# Calculated maximum zone-centre phonon frequency without LO shift and minimum optical phonon frequency for crystals of space group P3m1 that contain oxygen

The table below lists the maximum zone-centre phonon frequency without LO shift and minimum optical phonon frequency of 9 crystals of space group P3m1 that contain oxygen, which I calculated with SevenNet-0 in SevenNet. The mean atomic mass needs no calculation beyond the formula itself.

| crystal | max. phonon at Γ, no LO shift (cm⁻¹) | mean atomic mass (u) | min. optical phonon at Γ (cm⁻¹) |
|---|---|---|---|
| ZrHfSiO6 | 739.90 | 44 | -427.1 |
| La3AlO6 | 690.34 | 54 | -227.5 |
| Si3CO8 | 1325.92 | 19 | -196.9 |
| SiSn2CO8 | 1170.51 | 34 | -164.4 |
| NaGaInCuO4 | 692.55 | 42 | -113.6 |
| ScBi3O6 | 561.58 | 77 | -71.8 |
| Zn3GeO4 | 521.09 | 42 | 18.7 |
| La5YO9 | 505.77 | 62 | 42.6 |
| La2LuY3O9 | 546.32 | 58 | 45.7 |

I get the highest minimum optical phonon frequency for La2LuY3O9, at 45.7 cm⁻¹, and the lowest minimum optical phonon frequency for ZrHfSiO6, at -427.1 cm⁻¹. Sorting by minimum optical phonon frequency roughly reverses the order by maximum zone-centre phonon frequency without LO shift, since higher minimum optical phonon frequencies tend to come with lower maximum zone-centre phonon frequencies without LO shift. Si3CO8 and ZrHfSiO6 go against this. Si3CO8 has the higher minimum optical phonon frequency of the two, -196.9 cm⁻¹ compared with -427.1 cm⁻¹, but its maximum zone-centre phonon frequency without LO shift, 1325.92 cm⁻¹, is higher than the 739.90 cm⁻¹ of ZrHfSiO6. Mean minimum optical phonon frequency: -262.8 cm⁻¹ for the 3 crystals that contain silicon, -51.0 cm⁻¹ for the others.

A negative entry in the phonon column marks an imaginary frequency. I take that as a sign that this form of the structure is not stable.